### Densities of states near the Fermi level of crystals that contain germanium

The table below lists densities of states near the Fermi level for 11 crystals that contain germanium. These are calculated values, obtained with LDA using GPAW 26.7.0. The atomic positions and cell shapes were taken from a prior r2SCAN relaxation. The average atomic mass is just a consequence of the composition, so it is not an output of the calculations.

```
crystal            DOS within 0.2 eV of the Fermi level (states/eV per atom)  mean atomic mass (u)
TiGe (P-3m1)                                                            0.99                    60
LuNi2Ge2 (I4/mmm)                                                       0.64                    88
Rh3Ge2Se2 (R-3m)                                                        0.38                    87
Ni2SiGe (P2_1)                                                          0.38                    55
Ni2Pt2SiGe3 (Pm)                                                        0.36                    94
SrCu2Ge2 (I4/mmm)                                                       0.32                    72
Pd2SiGe (P2_1)                                                          0.29                    78
TiReGe (P-62m)                                                          0.24                   102
CdGeN2 (R-3m)                                                           0.18                    53
Si3Ge4C (Cm)                                                            0.11                    48
SiGe4Sn5 (Cm)                                                           0.07                    91
```

Looking at the density of states near the Fermi level, the range runs from 0.07 states/eV per atom for SiGe4Sn5 up to 0.99 states/eV per atom for TiGe. The density of states near the Fermi level does not say much about the mean atomic mass here. The two do not follow any clear pattern.